Here we compare lattice parameter a and density for 10 crystals of space group Fm-3m that contain bromine. The values come from calculations with MACE-MPA-0+D3(BJ), run in MACE. The mean atomic mass is not a calculated result. It follows from the formula.

```
crystal,a (Å),density (g/cm³),mean atomic mass (u)
Rb2PdBr6,10.38,4.498,84.09
Cs2SnBr6,10.89,4.438,95.99
K2CuBiBr6,10.90,4.256,83.01
Cs2LiLaBr6,11.22,4.191,89.11
Rb2TeBr6,10.82,4.079,86.44
K2SnBr6,10.53,3.845,75.15
Cs3InBr6,12.04,3.778,99.30
K2SeBr6,10.50,3.649,70.73
Cs3SbBr6,12.28,3.584,99.99
Cs3ScBr6,11.98,3.564,92.31
```

Cs3SbBr6 has the largest lattice parameter a in the table, at 12.28 Å. Rb2PdBr6 has the smallest lattice parameter a, at 10.38 Å. Crystals with a higher mean atomic mass mostly have a larger lattice parameter a as well. The trend is not strict. One exception is Rb2PdBr6 compared with K2SnBr6. The mean atomic mass of Rb2PdBr6 is higher (84.09 u against 75.15 u). Its lattice parameter a, 10.38 Å, is still smaller than the 10.53 Å of K2SnBr6. Another case goes against the trend. Compare Cs2SnBr6 with Cs2LiLaBr6. For mean atomic mass, Cs2SnBr6 leads with 95.99 u, while Cs2LiLaBr6 has 89.11 u. For lattice parameter a, the order does not follow: Cs2SnBr6 has 10.89 Å, Cs2LiLaBr6 has 11.22 Å, so the value for Cs2SnBr6 is smaller. A mean lattice parameter a of 11.68 Å holds for the 5 crystals that contain caesium. The remaining crystals average 10.63 Å.